Calculated minimum direct gaps for crystals that contain oxygen

The numbers below are calculated, not measured. They give minimum direct gaps for 16 crystals that contain oxygen, from optB88-vdW runs in VASP 6.6.1. All crystal structures come from an earlier relaxation with PBE+D3(BJ). The mean atomic mass is not a result of the runs. It comes from the formula.

\begin{tabular}{lrr}
\hline
crystal & mean atomic mass (u) & minimum direct gap (eV) \\
\hline
SiCO4 (Cmmm) & 17 & 2.5 \\
Bi4S3O3 (C2) & 98 & 1.2 \\
CdGeCl2O2 (Pmm2) & 48 & 0.9 \\
HfTiO4 (P-3m1) & 48 & 2.4 \\
BiIO (P4/nmm) & 117 & 1.8 \\
LiH3CO3 (Pna2\_1) & 9 & 5.3 \\
CdSnO2 (P4mm) & 66 & 1.1 \\
Y4TeSeO4 (C2/m) & 63 & 1.7 \\
Mg4H2O5 (P-3m1) & 16 & 4.5 \\
Hg2IO (C2/c) & 136 & 1.0 \\
P4S3O3 (C2) & 27 & 2.4 \\
CdMoTeO6 (P-42\_1m) & 48 & 3.2 \\
ZnSnO2 (P4mm) & 54 & 1.9 \\
MgSnO2 (P4mm) & 44 & 2.0 \\
SI2O6 (C2/c) & 42 & 2.0 \\
SnO (Pmn2\_1) & 67 & 2.0 \\
\hline
\end{tabular}

LiH3CO3 has the largest minimum direct gap, at 5.3 eV. CdGeCl2O2 has the smallest, at 0.9 eV. If you sort by minimum direct gap, the mean atomic mass mostly drops as you go. A larger minimum direct gap tends to mean a lower mean atomic mass. It doesn't hold for every pair. BiIO has a minimum direct gap of 1.8 eV and CdGeCl2O2 one of 0.9 eV. Still, the mean atomic mass of BiIO (117 u) is higher than that of CdGeCl2O2 (48 u).